### Calculated minimum direct gap, ionisation energy and electron affinity of films that contain lithium

GPAW 26.7.0 calculations with PBE0@PBE gave the minimum direct gap, ionisation energy and electron affinity of the 8 films that contain lithium tabulated below. Geometries come from a prior relaxation with r2SCAN.

```
crystal          crystal structure    film  minimum direct gap (eV)  ionisation energy (eV)  electron affinity (eV)
Li2SiO3(110)                Cmc2_1  14.0 Å                    6.664                    7.45                   0.865
Li3ICl2(110)                I4/mmm  11.0 Å                    6.602                    7.44                   0.956
Li2CN2(100)                 I4/mmm   5.5 Å                    5.139                    6.02                   0.969
LiSi2N3(110)                Cmc2_1   9.2 Å                    5.944                    6.71                   1.031
Li4HN(001)                  I4_1/a   9.8 Å                    2.767                    3.59                   1.039
Li5AlO4(010)                  Pmmn   9.6 Å                    5.363                    6.51                   1.163
LiH(001)                 rock salt  16.1 Å                    4.294                    5.09                   1.174
Ba2Li2CS(11-20)              P-6m2   8.3 Å                    1.009                    2.93                   1.929
```

Ba2Li2CS(11-20) has the largest electron affinity in the table (1.929 eV), Li2SiO3(110) the smallest electron affinity (0.865 eV). Where the electron affinity is larger, the minimum direct gap is mostly smaller. Against this, LiSi2N3(110) has a larger electron affinity than Li2CN2(100) (1.031 eV against 0.969 eV) but a larger minimum direct gap (5.944 eV against 5.139 eV).